Calculated elastic constant C11 and Young's modulus of crystals that contain nitrogen

Below are calculated elastic constant C11 and Young's modulus for 9 crystals that contain nitrogen. The values come from PET-OMAD-S calculations run in UPET.

```
crystal    structure  C11 (GPa)  Young's modulus (GPa)
ZrHf4N5         I4/m        532                    385
Ti3V2N5         R-3m        461                    381
Zr2RuN3        P-3m1        481                    381
RuWN          P4/nmm        644                    351
Sc2AlInN4       R-3m        385                    293
Nb3CN            R3m        378                    205
Ti4ZnSnN2      P-6m2        248                    199
AlMoN2          P3m1        321                    122
In2PN          P-4m2        170                    103
```

Of all entries, the Young's modulus is highest for ZrHf4N5, at 385 GPa, and lowest for In2PN, at 103 GPa. A higher elastic constant C11 mostly goes with a higher Young's modulus. RuWN and Ti3V2N5 do not follow this: RuWN has the higher elastic constant C11 (644 GPa against 461 GPa), but its Young's modulus is lower (351 GPa against 381 GPa).